The table lists 12 point defects in crystals that contain gold with their substitution energy and distance to the site's neighbours, calculated with PET-OMat-S in UPET 0.3.1.

| crystal | crystal structure | defect | substitution energy (eV) | mean distance to neighbours (Å) |
|---|---|---|---|---|
| Cu8Ag3AuSn4 | Cm | Pt-doped, cell of 32 atoms | −0.9 | 2.8093 |
| MgAu2Sn2Pb | R3m | Cd-doped, cell of 24 atoms | −0.2 | 3.1989 |
| Nb3Au2 | I4/mmm | Ti-doped, cell of 25 atoms | 0.0 | 3.0453 |
| NaAuTe | P6_3/mmc | Pb-doped, cell of 24 atoms | 0.6 | 3.0783 |
| HfAu2 | I4/mmm | Al-doped, cell of 27 atoms | 0.6 | 2.8871 |
| CuAu3 | P4/mmm | Fe-doped, cell of 32 atoms | 0.6 | 2.7872 |
| LuInAu2 | Heusler | Pb-doped, cell of 32 atoms | 0.7 | 3.0925 |
| LaAu | Cmcm | Zr-doped, cell of 24 atoms | 1.2 | 3.0175 |
| In2Au | antifluorite | Mn-doped, cell of 24 atoms | 1.2 | 2.7549 |
| V2AuPdS4 | P-3m1 | Mn-doped, cell of 32 atoms | 1.3 | 2.2999 |
| Li2AuP | P6_3/mmc | Zn-doped, cell of 32 atoms | 1.4 | 2.7339 |
| LiAuS | Fddd | Zn-doped, cell of 24 atoms | 2.0 | 2.4109 |

The substitution energy of Zn-doped LiAuS, 2.0 eV, is the highest substitution energy in the table. At the other end stands Pt-doped Cu8Ag3AuSn4 with −0.9 eV. Where the distance to the site's neighbours is larger, the substitution energy is mostly lower.

An exception is Pb-doped LuInAu2: its distance to the site's neighbours is larger than that of Pt-doped Cu8Ag3AuSn4 (3.0925 Å against 2.8093 Å), yet its substitution energy is higher (0.7 eV against −0.9 eV). The distance to the site's neighbours of Ti-doped Nb3Au2 (3.0453 Å) is close to that of Zr-doped LaAu (3.0175 Å). Their substitution energies, 0.0 eV and 1.2 eV, differ clearly. Only neutral defects were considered, and atoms were taken as exchanged with the pure elements.